Calculations with PBEsol, run in the unnamed plane-wave code, supply the Poisson's ratio, elastic constant C44 and density of states near the Fermi level of the 8 crystals of space group I-4m2 that contain nitrogen in the table.

```
crystal    Poisson's ratio  C44 (GPa)  DOS within 0.2 eV of the Fermi level (states/eV per atom)
Ti2Mo2CN            0.2982         91                                                      0.798
Nb4CN2              0.2695        110                                                      0.466
Zr2HfNbN4           0.2626        116                                                      0.382
Ti4CN2              0.2752        128                                                      0.658
ZrHfNb2N4           0.2945         85                                                      0.416
Ta2Mo2CN            0.2642        137                                                      0.451
ZrHf2NbN4           0.2633        117                                                      0.372
Zr2Mo2CN            0.3089         81                                                      0.785
```

ZrHf2NbN4 has the lowest density of states near the Fermi level of the set and Ti2Mo2CN the highest, with 0.372 states/eV per atom and 0.798 states/eV per atom. The table shows a tendency for the density of states near the Fermi level to increase along with the Poisson's ratio. Compare ZrHfNb2N4 with Nb4CN2: the Poisson's ratio of ZrHfNb2N4, 0.2945, exceeds that of Nb4CN2, 0.2695, yet the density of states near the Fermi level of ZrHfNb2N4, 0.416 states/eV per atom, is lower than the 0.466 states/eV per atom of Nb4CN2.